**Calculated minimum direct gaps for crystals that contain sulfur**

Here are 20 crystals that contain sulfur with their minimum direct gaps. The values come from PBE+D3 calculations run in PySCF. The crystal structures were relaxed with PBE+D3(BJ) beforehand. The mean atomic mass is simply taken from each formula and isn't part of the calculated results.

| crystal | structure | mean atomic mass (u) | minimum direct gap (eV) |
|---|---|---|---|
| Al4Te2SeS | P3m1 | 59 | 1.26 |
| Bi3SbS6 | R3m | 94 | 0.45 |
| Ga2In2SeS3 | P3m1 | 68 | 0.80 |
| SnS2 | P6_3mc | 61 | 1.46 |
| BiSI | Pnma | 123 | 1.69 |
| CdSnS3 | R-3 | 65 | 0.71 |
| InS | P6_3/mmc | 73 | 0.73 |
| Ga4Te3S | P3m1 | 87 | 0.49 |
| In2SeS | P6_3mc | 85 | 0.53 |
| SnSeS | P2_1/m | 77 | 0.87 |
| SnS2 | CdI2 type | 61 | 1.55 |
| Sb4Se3S3 | Pmn2_1 | 82 | 0.93 |
| Ga2SeS | P3m1 | 63 | 1.05 |
| SnSeS | P3m1 | 77 | 1.12 |
| Ga4SeS3 | P3m1 | 57 | 1.32 |
| Al2SeS | P3m1 | 41 | 2.40 |
| GaS | P6_3/mmc | 51 | 1.58 |
| In2SeS | P3m1 | 85 | 0.49 |
| GaInS2 | P-6m2 | 62 | 0.97 |
| HgSnS3 | R-3 | 83 | 0.61 |

The largest minimum direct gap belongs to Al2SeS (2.40 eV), the smallest to Bi3SbS6 (0.45 eV). Crystals with a higher mean atomic mass mostly have a smaller minimum direct gap, though not in every case. BiSI and CdSnS3 go against this. BiSI has the higher mean atomic mass of the two (123 u against 65 u), yet its minimum direct gap is larger: 1.69 eV against 0.71 eV. Going down the group in Al2SeS 2.40 eV, Ga2SeS 1.05 eV, In2SeS (P3m1) 0.49 eV, the minimum direct gap falls at each step. The 5 crystals that contain indium have a mean minimum direct gap of 0.70 eV, the others one of 1.17 eV.